### Screening of point defects in crystals that contain gallium by change in volume per atom and distance to the site's neighbours

This table brings together the change in volume per atom and distance to the site's neighbours of 10 point defects in crystals that contain gallium. The numbers come from calculations with PBE+D3(BJ) in the unnamed plane-wave code.

```
crystal      crystal structure                      defect  change in volume (%)  mean distance to neighbours (Å)
Ga2Tl2TeSe3                R3m                    16.7% Sb                   0.4                             2.63
GaInS2                   P-6m2                      25% Br                   1.1                             2.87
GaIn3Se4                  P3m1   P-doped, cell of 32 atoms                  −1.1                             2.50
GaIn3S4                   P3m1  Cd-doped, cell of 32 atoms                  −1.0                             2.58
Al3Ga5Se8                 P3m1                    16.7% Cd                   0.3                             2.62
Ga3InSe3S                 P3m1   P-doped, cell of 32 atoms                  −1.4                             2.33
Al2Ga2Se3S                P3m1                    12.5% Cl                   0.3                             2.63
Ga3InSe4                P2_1/m  Sn-doped, cell of 32 atoms                   0.5                             2.70
Ga2TeSe                  P-6m2  Sb-doped, cell of 32 atoms                  −0.9                             2.62
Ga4TeSe3                  P3m1  Cl-doped, cell of 32 atoms                   0.1                             2.59
```

Among these crystals, GaInS2 with 25% Br has the largest change in volume per atom, at 1.1 %, while P-doped Ga3InSe3S has the smallest change in volume per atom, at −1.4 %. There is a general tendency for a larger change in volume per atom to come with a larger distance to the site's neighbours, with some exceptions.

An exception to this trend shows up with Sb-doped Ga2TeSe and Cl-doped Ga4TeSe3. Although Sb-doped Ga2TeSe has the larger distance to the site's neighbours of the two (2.62 Å against 2.59 Å), its change in volume per atom is smaller, at −0.9 % against 0.1 %. A nearly equal distance to the site's neighbours, 2.63 Å for Ga2Tl2TeSe3 with 16.7% Sb and 2.62 Å for Sb-doped Ga2TeSe, does not mean a similar change in volume per atom: here it is 0.4 % against −0.9 %.